### Table of crystals of space group I4/mmm that contain antimony: band gap and density

This table covers 10 crystals of space group I4/mmm that contain antimony. For each, the band gap and density were computed with PBEsol. VASP 6.6.1 was used.

```json
[
  {"crystal": "Li3Sb", "band gap (eV)": 0.700, "density (g/cm³)": 3.46},
  {"crystal": "Ca4Sb2O", "band gap (eV)": 0.801, "density (g/cm³)": 4.00},
  {"crystal": "Mg4Sb2O", "band gap (eV)": 0.158, "density (g/cm³)": 4.43},
  {"crystal": "Sr4Sb2O", "band gap (eV)": 0.863, "density (g/cm³)": 4.85},
  {"crystal": "Ba4Sb2O", "band gap (eV)": 0.501, "density (g/cm³)": 5.38},
  {"crystal": "BaBe2Sb2", "band gap (eV)": 0.000, "density (g/cm³)": 5.64},
  {"crystal": "BaMnSbP", "band gap (eV)": 0.000, "density (g/cm³)": 5.76},
  {"crystal": "MgSb2", "band gap (eV)": 0.000, "density (g/cm³)": 6.14},
  {"crystal": "Ag2Sb2TeSe3", "band gap (eV)": 0.000, "density (g/cm³)": 7.21},
  {"crystal": "MgReBiSb", "band gap (eV)": 0.000, "density (g/cm³)": 10.13}
]
```

A tendency is seen between density and band gap. Where the density is higher, the band gap is mostly smaller. One exception is Sr4Sb2O compared with Li3Sb: Sr4Sb2O has the higher density of the two (4.85 g/cm³ against 3.46 g/cm³), yet its band gap is larger (0.863 eV against 0.700 eV). For Mg4Sb2O 0.158 eV, Ca4Sb2O 0.801 eV, Sr4Sb2O 0.863 eV, Ba4Sb2O 0.501 eV, a single element moves down its group. The band gap does not follow a single direction.